Table of Young's modulus and elastic constant C13 for crystals that contain platinum

This table gives Young's modulus and elastic constant C13 for 10 crystals that contain platinum. The values are not measured. They were calculated with PET-OMAD-S, using UPET 0.3.1.

```
crystal,Young's modulus (GPa),C13 (GPa)
CdPtF6 (R-3),37.20,27.9
PtSn3S8 (R-3m),59.35,22.6
Al3Pt (P-6m2),72.41,81.8
La2AgPtGe2 (P-6m2),87.76,60.4
Pt2SnBi (P-6m2),101.69,85.7
Ga3Pt2 (P-3m1),120.38,111.8
Ta3Pt4 (I4/mmm),197.56,164.0
Al3PtRhIr (P4mm),199.16,176.3
La2Pd3Pt3 (P-4m2),224.30,105.3
LiMgPt6 (P4/mmm),224.92,139.5
```

Of all crystals in the table, LiMgPt6 has the highest Young's modulus and CdPtF6 the lowest. As a rule of thumb for this table, the higher the Young's modulus, the higher the elastic constant C13. Not every pair of crystals follows it. Compare La2Pd3Pt3 and Ta3Pt4. La2Pd3Pt3 has the higher Young's modulus, 224.30 GPa against 197.56 GPa. Its elastic constant C13, however, is lower: 105.3 GPa against 164.0 GPa. A further exception is LiMgPt6 compared with Al3PtRhIr. The Young's modulus of LiMgPt6 is higher (224.92 GPa versus 199.16 GPa), while its elastic constant C13 is lower (139.5 GPa versus 176.3 GPa).